### Band gap and formation energy for a set of crystals of space group P3m1 that contain oxygen

Below are 10 crystals of space group P3m1 that contain oxygen with their band gap and formation energy, all calculated with PBE using GPAW 26.7.0.

```
crystal    band gap (eV)  formation energy (eV/atom)
MgCo7O8            0.000                      -0.858
La2LuYO6           4.056                      -3.395
FeNiO2             0.000                      -0.641
InCuO2             0.000                      -0.839
MgZn5O6            0.976                      -1.620
YCuTeO             0.000                      -1.543
Ti3SnO8            3.493                      -2.566
La2LuAlO6          2.486                      -3.001
ZrHfSiO6           2.477                      -2.716
K2NaNb3O9          2.419                      -2.535
```

FeNiO2 has the highest formation energy in the table, -0.641 eV/atom. La2LuYO6 has the lowest formation energy, -3.395 eV/atom. Where the formation energy is higher, the band gap tends to be smaller. The tendency does not hold for Ti3SnO8 against La2LuAlO6. With a formation energy of -2.566 eV/atom against -3.001 eV/atom, Ti3SnO8 still has a band gap of 3.493 eV, which is larger than the 2.486 eV of La2LuAlO6.

As a rule, PBE band gaps are smaller than measured band gaps. These results say nothing about whether each crystal can be made. Some exist only on paper.